For 12 crystals of space group Pnma, the density and mean nearest-neighbour distance were calculated with LDA. The program used was VASP 6.6.1. The table below shows the results. The mean atomic mass in the table is not a result of the calculations. It follows directly from the chemical formula.

| crystal | mean atomic mass (u) | density (g/cm³) | mean nearest-neighbour distance (Å) |
|---|---|---|---|
| Ba2Si | 101 | 4.8 | 3.23 |
| CeRhAs | 106 | 9.3 | 2.57 |
| ZrPtSi | 105 | 11.0 | 2.55 |
| TiPtSi | 90 | 10.5 | 2.45 |
| WP | 107 | 12.6 | 2.45 |
| IrSi | 110 | 13.1 | 2.41 |
| LaTiO3 | 47 | 6.6 | 2.07 |
| TiB | 29 | 4.8 | 2.05 |
| NaNbO3 | 33 | 4.8 | 2.04 |
| Ni3B | 47 | 8.8 | 1.99 |
| CaSiO3 | 23 | 4.3 | 1.89 |
| MgSiO3 | 20 | 4.2 | 1.83 |

The largest mean nearest-neighbour distance in the table belongs to Ba2Si (3.23 Å), and the smallest to MgSiO3 (1.83 Å). In general, the mean nearest-neighbour distance is larger where the mean atomic mass is higher, although there are exceptions. IrSi and Ba2Si do not follow this tendency. IrSi has the higher mean atomic mass (110 u against 101 u), but its mean nearest-neighbour distance is smaller (2.41 Å against 3.23 Å). With LDA, calculated volumes tend to be slightly too small. As a result, the densities come out slightly too high.